**Properties of crystals that contain arsenic: elastic constant C12, elastic constant C11 and minimum direct gap**

This table contains elastic constant C12, elastic constant C11 and minimum direct gap of 7 crystals that contain arsenic, computed at the r2SCAN+D3(BJ)-ATM level with the unnamed code.

```
crystal,structure,C12 (GPa),C11 (GPa),minimum direct gap (eV)
InAs,zinc blende,47,85,0.15
Ga3Sb2As,I-4m2,21,118,0.37
Al3Sb2As,P3m1,41,112,0.72
Al2SbAs,P3m1,39,121,1.03
AlGa2As2P,P3m1,47,156,1.52
AlAs,wurtzite,53,142,2.34
Al3AsP2,P3m1,55,163,2.92
```

- In general, the elastic constant C11 is higher where the minimum direct gap is larger.
- Not all crystals follow this pattern. For Al3Sb2As, the minimum direct gap is 0.72 eV and thus larger than the 0.37 eV of Ga3Sb2As, while the elastic constant C11 of Al3Sb2As (112 GPa) is lower than that of Ga3Sb2As (118 GPa).
- The 3 crystals that contain antimony have a mean minimum direct gap of 0.71 eV, against 1.73 eV for the remaining crystals.
- The largest minimum direct gap in the table is found for Al3AsP2 (2.92 eV), the smallest for InAs (0.15 eV).